## Computed maximum zone-centre phonon frequency without LO shift, volume per atom and minimum optical phonon frequency for crystals that contain germanium

Below are the maximum zone-centre phonon frequency without LO shift, volume per atom and minimum optical phonon frequency of 7 crystals that contain germanium. All values come from calculations with PBE in GPAW.

| crystal | structure | max. phonon at Γ, no LO shift (cm⁻¹) | volume per atom (Å³) | min. optical phonon at Γ (cm⁻¹) |
|---|---|---|---|---|
| Ge5C3 | P-43m | 590.7 | 14.9 | 135.37 |
| NbGeAsO6 | P312 | 696.7 | 12.6 | -123.62 |
| Ge7Sn | P-43m | 257.4 | 25.4 | 61.97 |
| GePb3Se4 | P4/mmm | 152.1 | 28.3 | -118.85 |
| HfSiGe2O8 | P2 | 805.9 | 9.8 | 114.84 |
| Si3Ge | Pmn2_1 | 481.5 | 21.3 | 74.66 |
| Li3Ge | Fm-3m | 384.9 | 15.2 | 214.41 |

At 28.3 Å³, the volume per atom of GePb3Se4 is the largest in the set. That of HfSiGe2O8, 9.8 Å³, is the smallest. Where the maximum zone-centre phonon frequency without LO shift is higher, the volume per atom is usually smaller. The tendency does not hold for Si3Ge and Li3Ge. Of the two, Si3Ge has the higher maximum zone-centre phonon frequency without LO shift (481.5 cm⁻¹ against 384.9 cm⁻¹), while its volume per atom is larger: 21.3 Å³ against 15.2 Å³. Negative entries in the phonon table stand for imaginary frequencies. Where one appears, the structure is not stable in the form considered.